### Crystals of three elements: density and minimum direct gap

10 crystals of three elements are listed below with their density and minimum direct gap. All values were calculated with r2SCAN in VASP.

\begin{tabular}{lrr}
\hline
crystal & density (g/cm³) & minimum direct gap (eV) \\
\hline
YScO3 (R-3c) & 4.8 & 4.4 \\
LiNO3 (R-3c) & 2.5 & 3.9 \\
RbLiS (P4/nmm) & 2.9 & 3.5 \\
CaGa2Se4 (I-4) & 4.4 & 2.8 \\
SrTiO3 (P6\_3/mmc) & 4.9 & 2.3 \\
WTeO6 (P4/mmm) & 6.3 & 2.0 \\
TlPbI3 (cubic perovskite) & 5.3 & 1.6 \\
BaPdS2 (Imma) & 5.7 & 0.8 \\
Ga7InN8 (Cmmm) & 7.5 & 0.7 \\
AgInTe2 (P-4m2) & 5.8 & 0.2 \\
\hline
\end{tabular}

A higher density mostly goes with a smaller minimum direct gap in this table. Compare YScO3 and RbLiS: density 4.8 g/cm³ against 2.9 g/cm³, minimum direct gap 4.4 eV against 3.5 eV. Despite the higher density, YScO3 has the larger minimum direct gap.